# Band gap and mean nearest-neighbour distance of sheets that contain sulfur

VASP 6.6.1 calculations at the r2SCAN+D3(BJ) level gave the band gap and mean nearest-neighbour distance of 16 sheets that contain sulfur shown in the table.

```
crystal              form  band gap (eV)  mean nearest-neighbour distance (Å)
Ga4SeS3          3 layers          2.120                                2.347
W3MoS8       single layer          1.900                                2.404
Al8Te2Se3S3  single layer          1.704                                2.423
Zr3Se2S4     single layer          1.263                                2.592
WS3              2 layers          1.222                                2.192
PdPt3S8          2 layers          0.852                                2.383
ZrHfSe3S         2 layers          0.810                                2.608
MnS2             2 layers          0.569                                2.204
CdSnS2           3 layers          0.372                                2.541
InSbTe2S     single layer          0.371                                2.846
TaS2             2 layers          0.000                                2.466
VSbS4        single layer          0.000                                2.401
MoTeS            2 layers          0.000                                2.520
TaWTe2S2     single layer          0.000                                2.530
ReWMoS6          2 layers          0.000                                2.383
TiSeS            3 layers          0.000                                2.458
```

A clear trend of the band gap with the mean nearest-neighbour distance is not found for these crystals. The mean nearest-neighbour distance of W3MoS8 is 2.404 Å and that of PdPt3S8 is 2.383 Å, almost equal. Their band gaps differ clearly, 1.900 eV against 0.852 eV. Of all crystals in the table, InSbTe2S has the largest mean nearest-neighbour distance, at 2.846 Å. WS3 has the smallest, at 2.192 Å.